For 16 point defects in crystals that contain molybdenum, outward shift of the neighbours and maximum shift of a host atom were calculated with PET-OMAD-S using UPET 0.3.1. The results are given below.

```
crystal    crystal structure                                                                  defect  mean outward shift of neighbours (Å)  max. shift of a host atom (Å)
ZrMoN2                 P-6m2                                            Mo vacancy, cell of 31 atoms                                 0.198                            0.4
HfMoN2                 P-6m2                                     Hf-on-Mo antisite, cell of 36 atoms                                 0.053                            0.1
TaMoN2                 P-6m2                                            Mo vacancy, cell of 35 atoms                                 0.051                            0.1
Ta3WMo2                 Amm2                       Ta-on-Mo antisite (8-fold site), cell of 24 atoms                                 0.035                            0.1
TaMo2N3                 Pmm2                                     Mo-on-Ta antisite, cell of 24 atoms                                -0.001                            0.0
Al2Mo                 P4/mmm  Al vacancy, +0.75% biaxial strain in the (001) plane, cell of 47 atoms                                -0.009                            0.1
WMo2Ge6                 C2/m         W-on-Ge antisite (next to 5 Ge, 3 Mo and 2 W), cell of 27 atoms                                -0.015                            0.1
Al5CuWMo              P4/mmm              Cu-on-Al antisite (next to 8 Al and 4 W), cell of 32 atoms                                -0.018                            0.1
TaV4Mo                 F-43m                                      V-on-Ta antisite, cell of 24 atoms                                -0.021                            0.0
W2Mo                   P-3m1                                             W vacancy, cell of 26 atoms                                -0.023                            0.0
Al5Mo                   R-3c            Mo-on-Al antisite (next to 10 Al and 2 Mo), cell of 48 atoms                                -0.025                            0.1
Zr3WMo2N6                 R3                       Mo-on-Zr antisite (site 2 of 3), cell of 36 atoms                                -0.028                            0.1
Ru3Mo               P6_3/mmc                                            Mo vacancy, cell of 23 atoms                                -0.031                            0.1
WMoB                    P3m1                                             B vacancy, cell of 26 atoms                                -0.040                            0.1
WMoSi2Ge2               P4mm               Ge vacancy (next to 1 Mo, 5 Si and 4 W), cell of 23 atoms                                -0.047                            0.2
Ti2AlMo              Heusler                                            Al vacancy, cell of 31 atoms                                -0.076                            0.1
```

The Mo vacancy in ZrMoN2 has the largest outward shift of the neighbours, at 0.198 Å. The Al vacancy in Ti2AlMo has the smallest, at -0.076 Å. Within this set, maximum shift of a host atom does not follow outward shift of the neighbours in any clear way. The 5 crystals that contain nitrogen have a mean outward shift of the neighbours of 0.055 Å. For the others the mean is -0.025 Å.